## Density of states near the Fermi level, substitution energy and change in volume per atom for zinc-doped crystals

The following table contains calculated density of states near the Fermi level, substitution energy and change in volume per atom for 7 zinc-doped crystals. All calculations used r2SCAN and were run in the unnamed code.

```
crystal   crystal structure                      defect  DOS within 0.4 eV of the Fermi level (states/eV per atom)  substitution energy (eV)  change in volume (%)
Ti2VPt              Heusler  Zn-doped, cell of 32 atoms                                                        0.8                     1.859                  0.42
Y2AlSi2                Immm  Zn-doped, cell of 35 atoms                                                        0.4                     0.996                  0.38
Ni2B                 I4/mcm  Zn-doped, cell of 24 atoms                                                        0.5                     0.497                  1.37
GaMo2C             P6_3/mmc  Zn-doped, cell of 32 atoms                                                        0.5                     0.331                 -0.27
CdSe              rock salt  Zn-doped, cell of 32 atoms                                                        0.2                     0.310                 -0.20
CuAu                 P4/mmm  Zn-doped, cell of 32 atoms                                                        0.3                    -0.378                  0.40
Cu3SbTe4              I-42m  Zn-doped, cell of 32 atoms                                                        0.4                    -0.507                  1.16
```

In most cases, a crystal whose substitution energy is higher also has a density of states near the Fermi level that is higher. A comparison of Zn-doped Y2AlSi2 and Zn-doped GaMo2C runs against this tendency. Zn-doped Y2AlSi2 has the higher substitution energy of the two (0.996 eV against 0.331 eV), while its density of states near the Fermi level (0.4 states/eV per atom) is lower than that of Zn-doped GaMo2C (0.5 states/eV per atom). The same departure from the trend is seen for Zn-doped CdSe and Zn-doped Cu3SbTe4: the substitution energy is higher for Zn-doped CdSe (0.310 eV) than for Zn-doped Cu3SbTe4 (-0.507 eV), but the density of states near the Fermi level of Zn-doped CdSe (0.2 states/eV per atom) is lower than that of Zn-doped Cu3SbTe4 (0.4 states/eV per atom). The values of substitution energy span the interval between -0.507 eV, for Zn-doped Cu3SbTe4, and 1.859 eV, for Zn-doped Ti2VPt. The defects considered are neutral. Defect energies are given with respect to the pure elements as the reservoirs for added or removed atoms.